# Calculated values of minimum direct gaps for crystals of space group P1 that contain tellurium

We calculated the minimum direct gaps of 7 crystals of space group P1 that contain tellurium with r2SCAN as implemented in VASP, and the values are collected in the table. The mean atomic mass was not calculated but followed directly from the formula of each crystal.

```json
[
  {"crystal": "Ga2TeSe2", "mean atomic mass (u)": 85, "minimum direct gap (eV)": 1.569},
  {"crystal": "MgZnCdHg3Te6", "mean atomic mass (u)": 131, "minimum direct gap (eV)": 0.569},
  {"crystal": "Al2CuAgTe4", "mean atomic mass (u)": 92, "minimum direct gap (eV)": 0.383},
  {"crystal": "Al2TeSe2", "mean atomic mass (u)": 68, "minimum direct gap (eV)": 2.645},
  {"crystal": "TeH2O3", "mean atomic mass (u)": 30, "minimum direct gap (eV)": 4.240},
  {"crystal": "Zn2HgTe3", "mean atomic mass (u)": 119, "minimum direct gap (eV)": 0.637},
  {"crystal": "CdHg5Te6", "mean atomic mass (u)": 157, "minimum direct gap (eV)": 0.976}
]
```

A tendency was seen for the minimum direct gap to be smaller in crystals with a higher mean atomic mass. An exception was CdHg5Te6, whose mean atomic mass of 157 u exceeded the 92 u of Al2CuAgTe4, while its minimum direct gap of 0.976 eV was larger than the 0.383 eV of Al2CuAgTe4. Grouping the crystals showed that the 3 that contain mercury had an average minimum direct gap of 0.727 eV, while the remaining ones had an average of 2.209 eV. Among these crystals, the minimum direct gap reached its maximum of 4.240 eV for TeH2O3 and its minimum of 0.383 eV for Al2CuAgTe4.